Table: electron affinity, ionisation energy and band gap of films with (110) faces

The table below lists the electron affinity, ionisation energy and band gap of 9 films with (110) faces, all calculated with PBEsol in Quantum ESPRESSO 7.5.

```
crystal            crystal structure                    film  electron affinity (eV)  ionisation energy (eV)  band gap (eV)
SiO2(110)                     C222_1                   8.7 Å                    3.11                    8.26            5.1
ZnBe3O4(110)                    Amm2                   3.9 Å                    3.08                    6.57            3.5
C(110)                       diamond        15.1 Å, H-capped                    0.98                    2.99            2.0
SiSn(110)                zinc blende         6.4 Å, H-capped                    3.27                    4.68            1.4
BaS(110)                   rock salt                   6.8 Å                    2.33                    3.51            1.2
TiS2(110)                      I-42d                   5.7 Å                    5.43                    6.43            1.0
GaAs(110)                zinc blende                  10.0 Å                    4.25                    4.93            0.7
Ti3Sn3Se2S10(110)                  –  8 Å, Se at the surface                    5.53                    6.08            0.6
InAs(110)                zinc blende                   6.5 Å                    4.55                    4.90            0.4
```

SiO2(110) came out with the largest band gap (5.1 eV), while InAs(110) had the smallest band gap (0.4 eV). In most cases, a crystal with a larger electron affinity showed a smaller band gap. SiO2(110) and C(110) were one exception. Although SiO2(110) had the larger electron affinity (3.11 eV, against 0.98 eV for C(110)), its band gap of 5.1 eV was larger than the 2.0 eV of C(110).